The following 6 crystals of three elements were calculated with PBEsol in ABINIT 10.8.3. The table gives their density of states at the Fermi level and Fermi velocity. The mean atomic mass is not a calculated result but follows directly from the formula.

| crystal | structure | mean atomic mass (u) | DOS at the Fermi level (states/eV per atom) | mean Fermi velocity (×10⁵ m/s) |
|---|---|---|---|---|
| TaWC2 | P3m1 | 97.2 | 0.6 | 3.711 |
| WMoC2 | P3m1 | 76.0 | 0.3 | 3.407 |
| Ga2TeS | R-3m | 74.8 | 0.4 | 9.731 |
| SrZrSi2 | Amm2 | 58.8 | 0.5 | 3.992 |
| LiWO2 | R-3m | 55.7 | 0.2 | 8.241 |
| LiMoO2 | R-3m | 33.7 | 0.2 | 7.462 |

The mean atomic mass mostly increases along with the density of states at the Fermi level, with some exceptions. One exception is SrZrSi2 compared with WMoC2. Its density of states at the Fermi level of 0.5 states/eV per atom exceeds the 0.3 states/eV per atom of WMoC2, while its mean atomic mass of 58.8 u is lower than the 76.0 u of WMoC2.